Degree of spin polarisation near the Fermi level and maximum atomic spin moment, calculated for crystals that contain molybdenum

For 6 crystals that contain molybdenum, degree of spin polarisation near the Fermi level and maximum atomic spin moment were calculated with AM05 in SIESTA 5.4.2, and the table gives the results. Relaxation of the structures was done earlier, with PBE.

```
crystal	degree of spin polarisation (%)	max. spin moment of an atom (μB)
Cs2MoBr3Cl3 (R3m)	100.0	1.71
K2MoBr3Cl3 (R3m)	100.0	1.71
Na2MoBr3Cl3 (R3m)	100.0	1.71
V3MoO6 (R3)	52.4	1.27
TaMnMoP3 (R3)	11.9	0.50
CrMoCN (R3m)	10.7	1.42
```

For the 3 crystals that contain chlorine, the degree of spin polarisation near the Fermi level averages 100.0 %. The remaining crystals average 25.0 %. Broadly, maximum atomic spin moment rises with degree of spin polarisation near the Fermi level. The tendency fails for V3MoO6 and CrMoCN: degree of spin polarisation near the Fermi level 52.4 % against 10.7 %, maximum atomic spin moment 1.27 μB against 1.42 μB. The crystal with the higher degree of spin polarisation near the Fermi level, V3MoO6, has the smaller maximum atomic spin moment.